# Computed mean nearest-neighbour distance, density of states near the Fermi level and work function across films that contain calcium

Here are 8 films that contain calcium, with their mean nearest-neighbour distance, density of states near the Fermi level and work function as calculated with PBE using GPAW.

```
crystal	crystal structure	film	mean nearest-neighbour distance (Å)	DOS within 0.2 eV of the Fermi level (states/eV per atom)	work function (eV)
CaAlSi(11-20)	–	10 Å, Ca at the surface	2.6956	0.458	4.090
CaYAl4Si4(11-20)	–	8 Å, Y at the surface	2.5946	0.480	3.914
CaSi2(11-20)	–	8 Å, Ca at the surface	2.6540	0.374	3.796
SrCaSi4(11-20)	–	8 Å, Sr at the surface	2.6507	0.372	3.287
CaLiMg2(11-20)	–	7 Å, Li at the surface	3.2574	0.869	3.254
Ca2P(11-20)	R-3m	10.4 Å	2.7684	0.410	2.958
CaMg(11-20)	–	7 Å, Ca at the surface	3.3156	0.979	2.625
SrCaMg2(11-20)	–	7 Å, Sr at the surface	3.3281	1.005	2.340
```

As a rule, the work function falls as the mean nearest-neighbour distance rises in this table. The tendency has exceptions, among them CaAlSi(11-20) and SrCaSi4(11-20). Although the mean nearest-neighbour distance of CaAlSi(11-20) is larger, at 2.6956 Å against 2.6507 Å, its work function is larger: 4.090 eV against 3.287 eV. Looking at mean nearest-neighbour distance alone, SrCaMg2(11-20) leads with 3.3281 Å, and CaYAl4Si4(11-20) trails with 2.5946 Å.